### Lattice parameter a and density across a set of crystals with the fluorite structure

Using PET-OMat-S in UPET, lattice parameter a and density were calculated for 12 crystals with the fluorite structure, and the table gives the results. The mean atomic mass needs no calculation of the crystal, since the formula fixes it.

```
crystal   a (Å)  density (g/cm³)  mean atomic mass (u)
CoW2     5.7615           14.816                 142.2
SrBr2    7.4597            3.959                  82.5
HfS2     6.2311            6.661                  80.9
SrF2     5.8656            4.135                  41.9
CdF2     5.4911            6.033                  50.1
MgO2     5.0258            2.946                  18.8
SrCl2    7.0455            3.011                  52.8
BaH2     6.3491            3.616                  46.4
VO2      4.8058            4.963                  27.6
IrSn2    6.4321           10.724                 143.2
ScH2     4.7819            2.853                  15.7
SrI2     8.0734            4.310                 113.8
```

Of the crystals in the table, SrI2 has the largest lattice parameter a, 8.0734 Å, and ScH2 the smallest lattice parameter a, 4.7819 Å. On the whole, the crystals with a higher mean atomic mass are also those with a larger lattice parameter a, with some exceptions. CoW2 runs against this: its mean atomic mass is higher than that of SrCl2 (142.2 u against 52.8 u), yet its lattice parameter a, 5.7615 Å, is smaller than the 7.0455 Å of SrCl2. In the series SrF2 5.8656 Å, SrCl2 7.0455 Å, SrBr2 7.4597 Å, SrI2 8.0734 Å, one element is replaced by the next one down its group each time, and the lattice parameter a increases at each step.